### Calculated density and volume per atom for crystals of two elements

Below you find the density and volume per atom of 10 crystals of two elements. None of these values were measured. They were calculated with EAM in LAMMPS 22 Jul 2025. The mean atomic mass was not computed by the program. It is simply worked out from the formula.

```
crystal           density (g/cm³)  mean atomic mass (u)  volume per atom (Å³)
Ti2Ag (I4/mmm)               6.30                  67.9                 17.90
Ta5W3 (Cmm2)                17.69                 182.0                 17.08
Ta3Mo2 (R-3m)               14.34                 146.9                 17.01
Al3Ag (C2/m)                 4.70                  47.2                 16.68
Fe3Pd (R-3m)                 8.96                  68.5                 12.70
Ni3Au (Imm2)                12.35                  93.3                 12.54
AlCu3 (P2_1/m)               7.31                  54.4                 12.35
Ni4Pd (R-3m)                 9.55                  68.2                 11.86
AlCo (CsCl type)             6.52                  43.0                 10.94
AlNi3 (Fm-3m)                7.92                  50.8                 10.64
```

There is a tendency in the table. Crystals with a higher density generally show a higher mean atomic mass. It holds for most crystals, but not necessarily for all. The trend has exceptions, and AlNi3 and Ti2Ag are one example. AlNi3 has a higher density than Ti2Ag (7.92 g/cm³ versus 6.30 g/cm³). Still, the mean atomic mass of AlNi3 is lower (50.8 u versus 67.9 u).

The atoms of Ti2Ag are heavier than those of AlNi3. Even so, Ti2Ag is the less dense crystal. The reason is the room its atoms take up. The volume per atom is 17.90 Å³ for Ti2Ag and 10.64 Å³ for AlNi3. Density is mean atomic mass divided by volume per atom, so the larger volume decides it. The density is highest for Ta5W3. Its value is 17.69 g/cm³. The density is lowest for Al3Ag. Its value is 4.70 g/cm³.